### Computed band gaps for a set of crystals that contain arsenic

Listed in the table are the band gaps of 9 crystals that contain arsenic, computed with LDA using the SIESTA code. Keep in mind that a different method, PBE, was used to relax the crystal structures before these calculations were done. Do not mistake the mean atomic mass for a computed property, because it comes straight from the formula of each crystal.

\begin{tabular}{lrrr}
\hline
crystal & structure & mean atomic mass (u) & band gap (eV) \\
\hline
K2TaAsO6 & Fm-3m & 43 & 1.356 \\
AlAsO4 & P3\_121 & 28 & 3.591 \\
GaIn2Sb2As & P3m1 & 103 & 0.000 \\
Ga5As2P2N & R3m & 57 & 0.000 \\
Mn3FeRu2As3 & Amm2 & 72 & 0.000 \\
ScBAs2 & Cm & 51 & 0.000 \\
Al3AsP2 & Cc & 36 & 1.426 \\
Al2Ga2SbAs3 & Fmm2 & 67 & 0.444 \\
Al5AsP4 & I-4 & 33 & 1.448 \\
\hline
\end{tabular}

The mean band gap is 1.727 eV for the 4 crystals that contain aluminium and 0.271 eV for all other crystals in the table. As a rule, though not without exceptions, the crystals whose band gap is larger have a lower mean atomic mass. One exception is worth pointing out: Al2Ga2SbAs3 has a larger band gap than ScBAs2 (0.444 eV against 0.000 eV), but its mean atomic mass is higher, 67 u compared with 51 u.